For 18 crystals that contain nitrogen, the density of states near the Fermi level and formation energy were calculated with PBEsol using SIESTA, and the results are given below.

```
crystal	structure	DOS within 0.2 eV of the Fermi level (states/eV per atom)	formation energy (eV/atom)
Ta2V3CN4	Cm	0.46	-1.289
Nb2SiN	P4/mmm	0.60	-0.363
CdGeN2	R-3m	0.18	0.582
TiNbMo2N4	P3m1	0.43	-1.279
HfNb2CN2	P-3m1	0.37	-1.433
TiCr3N4	Pm-3m	0.64	-1.113
CaZn2SbN	Pmmm	0.28	-0.370
Ta2Nb3CN4	I4/mmm	0.41	-1.217
Hf2Ti2CrN5	I4mm	0.37	-1.891
Ca2N	R-3m	0.28	-1.044
InAg2IN2	I-4m2	0.32	0.379
TaNbN2	P4/mmm	0.39	-1.347
TiTa3N4	P-6m2	0.45	-1.521
ZnCd2N2	I4/mmm	0.10	0.180
TaWN2	P4/mmm	0.48	-0.696
Zr4C3N	Pm-3m	0.20	-1.327
HfTi3C2N2	Pmmm	0.28	-1.583
HfTa2CN2	P3m1	0.36	-1.331
```

Of all entries, the formation energy of CdGeN2 was highest (0.582 eV/atom), and that of Hf2Ti2CrN5 was lowest (-1.891 eV/atom). The density of states near the Fermi level showed no clear dependence on formation energy across the table.

The 4 crystals that contain hafnium had a mean formation energy of -1.559 eV/atom, the others one of -0.745 eV/atom. Although Nb2SiN and CaZn2SbN were nearly matched in formation energy (-0.363 eV/atom against -0.370 eV/atom), the density of states near the Fermi level came out at 0.60 states/eV per atom for Nb2SiN and 0.28 states/eV per atom for CaZn2SbN.